The numbers below are calculated, not measured. They give surface energy, electron affinity and ionisation energy for 7 films with (10-10) faces that contain nitrogen, from r2SCAN runs in VASP.

```
crystal               crystal structure    film  surface energy (J/m²)  electron affinity (eV)  ionisation energy (eV)
AcN(10-10)                     wurtzite  14.7 Å                   0.78                   1.587                   1.810
AlGa5N6(10-10)                     P31m   4.8 Å                   2.08                   4.012                   5.734
Al2GaB3N6(10-10)                   P31m  12.8 Å                   0.92                   2.175                   5.133
BN(10-10)                      wurtzite  11.0 Å                   2.15                   2.240                   6.625
Al5GaN6(10-10)                     P31m   4.7 Å                   2.61                   3.132                   5.548
InN(10-10)                     wurtzite  15.3 Å                   1.45                   4.934                   5.222
Al2Ga3SbAs3N3(10-10)               P31m   5.1 Å                   0.34                   4.084                   4.634
```

Al5GaN6(10-10) has the highest surface energy, at 2.61 J/m². Al2Ga3SbAs3N3(10-10) has the lowest, at 0.34 J/m². If you sort by surface energy, the ionisation energy mostly rises along with it. A higher surface energy tends to mean a higher ionisation energy. Al2Ga3SbAs3N3(10-10) and AcN(10-10) are a counterexample. With 0.78 J/m² against 0.34 J/m², AcN(10-10) has the higher surface energy. But its ionisation energy is lower: 1.810 eV, against 4.634 eV for Al2Ga3SbAs3N3(10-10).